## Band gaps in crystals of space group Fm-3m that contain oxygen

None of the numbers in this table were measured. They are the band gaps of 12 crystals of space group Fm-3m that contain oxygen, computed with PBE in FLEUR. These calculations start from structures that had already been relaxed, using LDA rather than the method applied here. Only the mean atomic mass does not come from the calculations, since it is determined by the formula.

```
crystal    band gap (eV)  mean atomic mass (u)
Zn6WO8             0.000                    47
TaPb2BiO6          0.404                    90
K2TaNbO6           1.914                    45
BaSrTi2O6          1.915                    42
Sr2ZnMoO6          2.009                    43
TaAlGe2O6          2.054                    45
Ba2ZnMoO6          2.239                    53
Ba2ZrTiO6          2.475                    51
Sr2ZrTiO6          2.554                    41
Ba2TiSnO6          3.184                    54
BaSrZr2O6          3.372                    50
Ba2ZrHfO6          3.483                    64
```

Among these crystals, no consistent link between the band gap and the mean atomic mass stands out.

It is well known that PBE tends to give band gaps below the measured values.